Calculated distance to the site's neighbours and change in volume per atom for point defects in crystals that contain aluminium

Here are calculated values for 7 point defects in crystals that contain aluminium, covering distance to the site's neighbours and change in volume per atom, obtained with PET-OMat-S using UPET.

```
crystal,crystal structure,defect,mean distance to neighbours (Å),change in volume (%)
AlN,Cmc2_1,"6.25% Cd, +3% biaxial strain in the (10-10) plane",2.22,1.7
AlIn2Sb3,Cm,25% Ti,2.75,-2.3
Nb6AlIn,Pm-3,4.17% Ta,3.06,0.0
Al3Ga2P5,R3m,25% Si,2.31,-0.8
LaAlO3,R-3c,12.5% P,2.03,2.5
Al3Ga3P4N2,Cm,11.1% Cd,2.25,1.2
NbAl3,I4/mmm,"Zn-doped, cell of 36 atoms",2.82,-0.1
```

The distance to the site's neighbours spans from 2.03 Å for LaAlO3 with 12.5% P up to 3.06 Å for Nb6AlIn with 4.17% Ta. On the whole, a larger change in volume per atom goes along with a smaller distance to the site's neighbours in this set. One pair that goes against the trend is Nb6AlIn with 4.17% Ta and AlIn2Sb3 with 25% Ti. The change in volume per atom is 0.0 % for Nb6AlIn with 4.17% Ta and -2.3 % for AlIn2Sb3 with 25% Ti, while the distance to the site's neighbours is 3.06 Å and 2.75 Å, so the distance to the site's neighbours of Nb6AlIn with 4.17% Ta is larger despite its larger change in volume per atom.